Calculated bulk modulus, Young's modulus, formation energy and longitudinal speed of sound of crystals that contain indium

Given: the bulk modulus, Young's modulus, formation energy and longitudinal speed of sound of 9 crystals that contain indium, as calculated with PET-MAD-S 1.6 in UPET 0.3.1.

```
crystal       structure  bulk modulus (GPa)  Young's modulus (GPa)  formation energy (eV/atom)  longitudinal speed of sound (km/s)
BaSrIn6           Fm-3m                32.4                     50                      -0.370                                3.04
In4Sb3P           P-43m                47.1                     56                      -0.237                                3.71
In5SbAs3P           R3m                54.2                     63                      -0.330                                3.99
AlIn5SbAs3P2         Cm                57.5                     72                      -0.362                                4.31
GaIn3SbP3            Pm                59.4                     76                      -0.292                                4.47
GaIn4As2P3          R3m                62.2                     78                      -0.364                                4.53
Y2AlIn5          I4/mmm                57.7                     81                      -0.498                                3.82
AlGaIn6P8            P1                67.8                     88                      -0.413                                5.07
Sc3AlInN5            Cm               203.0                    341                      -1.549                                8.62
```

Where the Young's modulus is higher, the formation energy tends to be lower. Compare GaIn3SbP3 and BaSrIn6: GaIn3SbP3 has the higher Young's modulus (76 GPa, 50 GPa), but the higher formation energy (-0.292 eV/atom, -0.370 eV/atom). The 6 crystals that contain phosphorus have a mean formation energy of -0.333 eV/atom, the others one of -0.806 eV/atom.